**Crystals that contain oxygen, calculated transverse speed of sound and minimum direct gap**

In the table below, 11 crystals that contain oxygen are listed together with their transverse speed of sound and minimum direct gap, which were calculated with WC using SIESTA 5.4.2.

```
crystal             transverse speed of sound (km/s)  minimum direct gap (eV)
BaAu2O2 (I4_1/amd)                             1.334                     1.60
Si2SnO6 (C2)                                   2.347                     3.26
ZnO (wurtzite)                                 2.449                     0.90
Sn2SeO3 (R-3m)                                 2.685                     1.54
MgZnO2 (Pmc2_1)                                3.043                     2.02
BaTi2SnO6 (Amm2)                               3.222                     1.18
KNbO3 (R3m)                                    3.534                     2.73
BaSrHf2O6 (Fm-3m)                              3.723                     3.56
ZrO2 (P4_2/nmc)                                3.737                     4.01
LiNbO3 (R3c)                                   3.792                     3.32
Ba2ZrSnO6 (Fm-3m)                              3.797                     3.76
```

Of the crystals listed, Ba2ZrSnO6 has the highest transverse speed of sound, at 3.797 km/s, and BaAu2O2 the lowest, at 1.334 km/s. As a rule, the crystals with the higher transverse speed of sound are also those with the larger minimum direct gap. BaTi2SnO6 and Si2SnO6 run against this tendency. Although BaTi2SnO6 has the higher transverse speed of sound (3.222 km/s, compared with 2.347 km/s for Si2SnO6), its minimum direct gap of 1.18 eV is smaller than the 3.26 eV of Si2SnO6.